The mean nearest-neighbour distance and Fermi velocity of 9 crystals that contain palladium in this table come from r2SCAN calculations in GPAW.

| crystal | mean nearest-neighbour distance (Å) | mean Fermi velocity (×10⁵ m/s) |
|---|---|---|
| Pd2BiSb (P-6m2) | 2.798 | 8.29 |
| CoPdSn2 (P-3m1) | 2.615 | 6.67 |
| NbPd3 (I4/mmm) | 2.764 | 4.73 |
| CdPd (CsCl type) | 2.806 | 8.39 |
| AlCuAgPd (F-43m) | 2.653 | 11.34 |
| LiPd2Pb (Heusler) | 2.791 | 8.40 |
| PdIrSi2 (Pmm2) | 2.442 | 5.60 |
| LiCdPd2 (Heusler) | 2.720 | 10.56 |
| MnPd2Sb (Heusler) | 2.795 | 6.80 |

Fermi velocity ranges from 4.73 ×10⁵ m/s for NbPd3 to 11.34 ×10⁵ m/s for AlCuAgPd. In this table the mean nearest-neighbour distance and the Fermi velocity show no clear relation.